Data set on crystals that contain beryllium, with band gaps

G0W0@PBE calculations in VASP gave the band gaps listed here for 14 crystals that contain beryllium. These calculations used structures relaxed previously with PBE. The mean atomic mass came from the formula, not from the calculations.

```
crystal       structure  band gap (eV)  mean atomic mass (u)
BeO            P4_2/mnm           9.81                  12.5
Zn2Be2SeS3         P3m1           3.24                  40.5
BeS            wurtzite           5.13                  20.5
LiBeAs         P6_3/mmc           1.93                  30.3
ZnBeS2             P3m1           4.41                  34.6
BeF2             P3_121          12.76                  15.7
BeSe           wurtzite           4.44                  44.0
La2BeP2Te         P-6m2           2.19                  79.4
MgBe3O4            P3m1           7.24                  14.4
BeSO4               I-4          10.18                  17.5
BeF2           fluorite           9.28                  15.7
BeO         zinc blende           9.36                  12.5
Be2SeS            P-4m2           3.68                  32.3
BeBr2            P3_121           7.36                  56.3
```

At the top of the range in band gap stood BeF2 (P3_121) with 12.76 eV, and at the bottom LiBeAs with 1.93 eV. A tendency showed between mean atomic mass and band gap: as one rose, the other mostly fell.

Against this tendency, BeBr2 had a higher mean atomic mass than LiBeAs (56.3 u and 30.3 u) but a larger band gap (7.36 eV and 1.93 eV). Another exception was found for BeF2 (P3_121) and BeO (zinc blende). The mean atomic mass of BeF2 (P3_121) was higher (15.7 u against 12.5 u for BeO (zinc blende)), but its band gap of 12.76 eV was larger than the 9.36 eV of BeO (zinc blende).